For 7 films that contain chlorine, the surface energy, electron affinity and band gap given here come from PBE calculations run in GPAW 26.7.0 with local orbitals.

<table>
<tr><th>crystal</th><th>crystal structure</th><th>film</th><th>surface energy (J/m²)</th><th>electron affinity (eV)</th><th>band gap (eV)</th></tr>
<tr><td>K2BrCl(110)</td><td>P4/mmm</td><td>9.8 Å</td><td>0.15</td><td>1.6</td><td>4.5</td></tr>
<tr><td>NaCl(110)</td><td>rock salt</td><td>4.0 Å</td><td>0.33</td><td>2.1</td><td>4.4</td></tr>
<tr><td>SrPbCl4(11-20)</td><td>R-3m</td><td>10.0 Å</td><td>0.25</td><td>2.7</td><td>4.1</td></tr>
<tr><td>Y2Cl3(010)</td><td>C2/m</td><td>3.8 Å</td><td>0.58</td><td>2.8</td><td>0.1</td></tr>
<tr><td>CuCl(11-20)</td><td>wurtzite</td><td>5.7 Å</td><td>-0.07</td><td>2.8</td><td>2.1</td></tr>
<tr><td>Li3AgBrCl3(100)</td><td>I4mm</td><td>7.8 Å</td><td>0.20</td><td>3.0</td><td>2.7</td></tr>
<tr><td>CuAgCl2(11-20)</td><td>P3m1</td><td>7.9 Å</td><td>0.13</td><td>4.0</td><td>1.3</td></tr>
</table>

A larger electron affinity generally goes with a smaller band gap across these crystals. The tendency does not hold for Li3AgBrCl3(100) and Y2Cl3(010). With a larger electron affinity (3.0 eV against 2.8 eV), Li3AgBrCl3(100) still has a larger band gap (2.7 eV against 0.1 eV). The band gap of K2BrCl(110), 4.5 eV, is the largest band gap listed, while that of Y2Cl3(010), 0.1 eV, is the smallest band gap.